**Crystals of three elements: calculated density, volume per atom and formation energy**

Calculations with PBEsol in SIESTA supplied the density, volume per atom and formation energy shown here for 8 crystals of three elements. Values of mean atomic mass follow from the formula alone.

```
crystal     structure  mean atomic mass (u)  density (g/cm³)  volume per atom (Å³)  formation energy (eV/atom)
LiCrO2           C2/m                 22.73            4.443                  8.50                       -2.23
LiAlO2           R-3m                 16.48            3.352                  8.16                       -2.86
CoCuO2           R-3m                 38.62            6.673                  9.61                       -1.02
K2HgAs       P6_3/mmc                 88.43            4.890                 30.03                       -0.32
GeSn2S3         P-3m1                 67.70            4.977                 22.59                       -0.45
WMoO6          P6/mmm                 46.97            5.187                 15.04                       -2.09
LaTaSe4        Cmc2_1                105.96            6.918                 25.43                       -1.12
PdPtSi   half-Heusler                109.86           11.989                 15.22                       -0.66
```

Across the table, formation energy mostly increases along with volume per atom, so a larger volume per atom tends to mean a higher formation energy. LaTaSe4 and PdPtSi run against this tendency: LaTaSe4 has the larger volume per atom of the two (25.43 Å³ against 15.22 Å³), yet its formation energy is lower (-1.12 eV/atom against -0.66 eV/atom).

Among all entries, K2HgAs shows the highest formation energy (-0.32 eV/atom) and LiAlO2 the lowest (-2.86 eV/atom). Close in volume per atom, at 15.04 Å³ and 15.22 Å³, the crystals WMoO6 and PdPtSi still differ markedly in formation energy, with -2.09 eV/atom and -0.66 eV/atom. Averaged over the 4 crystals that contain oxygen, the formation energy is -2.05 eV/atom. For the rest, it is -0.64 eV/atom.